## Volume per atom and formation energy of crystals that contain iron

Here the volume per atom and formation energy of 9 crystals that contain iron are shown. Each value was calculated in VASP, with PBE+U as the method.

```
crystal               volume per atom (Å³)  formation energy (eV/atom)
K2FeF5 (C2/m)                        15.89                      -2.933
Na2FeCuF6 (P2_1/c)                   12.57                      -2.532
V3FeO6F2 (Amm2)                      11.07                      -2.473
CdFeCoF6 (C2/c)                      13.59                      -2.468
Ba5Fe2RuO10 (I4/mmm)                 16.57                      -2.315
Li4TiFe3O8 (C2/m)                     9.46                      -2.260
TaFePb2O6 (Fm-3m)                    13.14                      -2.203
BaNaFeO3 (Cmce)                      17.80                      -2.163
Fe2NiIrO6 (P-1)                      10.44                      -1.335
```

The lowest formation energy in this set, -2.933 eV/atom, belongs to K2FeF5, and the highest formation energy, -1.335 eV/atom, belongs to Fe2NiIrO6. From these values, no clear connection between formation energy and volume per atom can be drawn.